## Survey of birefringence, density and volume per atom across crystals of two elements

For 6 crystals of two elements, the birefringence, density and volume per atom were calculated with SOGGA using VASP, and the results are collected in the table below. The column for mean atomic mass follows from each formula alone and is independent of the calculations.

| crystal | mean atomic mass (u) | birefringence, extraordinary less ordinary index | density (g/cm³) | volume per atom (Å³) |
|---|---|---|---|---|
| Y2O3 (R-3c) | 45.2 | −0.0577 | 5.286 | 14.19 |
| Al2O3 (R-3c) | 20.4 | −0.0110 | 3.967 | 8.54 |
| ZnSe (zinc blende) | 72.2 | 0.0000 | 5.409 | 22.16 |
| SiO2 (rutile) | 20.0 | 0.0472 | 4.245 | 7.83 |
| GeO2 (rutile) | 34.9 | 0.0679 | 6.183 | 9.37 |
| HfO2 (rutile) | 70.2 | 0.1330 | 9.483 | 12.29 |

- Crystals with a higher density tend, on the whole, to have a higher birefringence as well.
- One departure from the trend involves Y2O3 and Al2O3. The density is 5.286 g/cm³ for Y2O3 and 3.967 g/cm³ for Al2O3, whereas the birefringence is -0.0577 and -0.0110 respectively, so the birefringence of Y2O3 is lower despite its higher density.
- Of the crystals listed, HfO2 has the highest birefringence, at 0.1330, and Y2O3 the lowest birefringence, at -0.0577.